The volume per atom, bulk modulus and estimated Vickers hardness shown here were obtained from MACE-MPA-0 calculations in MACE for 6 crystals that contain aluminium.

```
crystal             volume per atom (Å³)  bulk modulus (GPa)  estimated Vickers hardness (GPa)
AlGaInSb3 (Pmn2_1)                 31.76                  46                              3.33
AlIn5As6 (Cm)                      28.52                  55                              3.35
AlGa5As2P4 (Cm)                    21.70                  81                              6.36
Al2SbAs (Pmn2_1)                   26.31                  62                              4.26
AlInP2 (R3m)                       23.55                  84                              5.60
AlGa2InSb4 (Pmm2)                  31.26                  47                              3.48
```

- AlGaInSb3 came out with the largest volume per atom, 31.76 Å³, and AlGa5As2P4 with the smallest volume per atom, 21.70 Å³.
- Crystals with a higher estimated Vickers hardness tended to have a smaller volume per atom.
- The trend was broken by AlGa2InSb4 and AlIn5As6: although the estimated Vickers hardness of AlGa2InSb4 (3.48 GPa) was higher than that of AlIn5As6 (3.35 GPa), its volume per atom (31.26 Å³) was larger than that of AlIn5As6 (28.52 Å³).
- Averaged over the 3 crystals that contain antimony, the volume per atom was 29.78 Å³. For the other crystals it was 24.59 Å³.